Computed degree of spin polarisation near the Fermi level, density of states near the Fermi level and maximum atomic spin moment for crystals of space group Amm2

For 14 crystals of space group Amm2, the table gives the degree of spin polarisation near the Fermi level, density of states near the Fermi level and maximum atomic spin moment as obtained from PBEsol calculations carried out with VASP. The mean atomic mass is simply obtained from the formula, whereas the other values come from the calculations.

```
crystal      degree of spin polarisation (%)  DOS within 0.2 eV of the Fermi level (states/eV per atom)  max. spin moment of an atom (μB)  mean atomic mass (u)
Co3PtRu2Si3                             49.1                                                        1.0                             1.344                  73.1
Sr2ZrRuO6                                8.7                                                        0.4                             0.510                  46.4
Cr3Fe3Sn2                               11.1                                                        0.8                             2.072                  70.1
RuPbTeO3                                 1.9                                                        0.5                             0.571                  80.6
Co3NiSi2                                26.7                                                        0.9                             0.685                  48.6
SrFeCuO3                                52.1                                                        0.3                             3.014                  42.5
MnFe3CoNi                               10.8                                                        1.5                             2.362                  56.7
Mn3W3B4                                 13.8                                                        0.6                             1.914                  76.0
Fe2CoNi2Pd3                             57.9                                                        0.7                             2.982                  75.9
Al2Co3Ni                                63.0                                                        1.0                             1.555                  48.2
Fe6CoPd                                 53.8                                                        0.8                             2.712                  62.6
Co3Cu3Bi2                               63.1                                                        1.1                             1.440                  98.2
InCuSn2O6                               70.9                                                        0.3                             0.129                  51.2
TaCo4Ir2W                                4.8                                                        0.8                             0.206                 123.1
```

The largest maximum atomic spin moment in the table belongs to SrFeCuO3 (3.014 μB), the smallest to InCuSn2O6 (0.129 μB). Knowing the maximum atomic spin moment of a crystal in this table tells us little about its degree of spin polarisation near the Fermi level. Averaged over the 5 crystals that contain iron, the maximum atomic spin moment is 2.628 μB. For the remaining crystals the mean is 0.928 μB.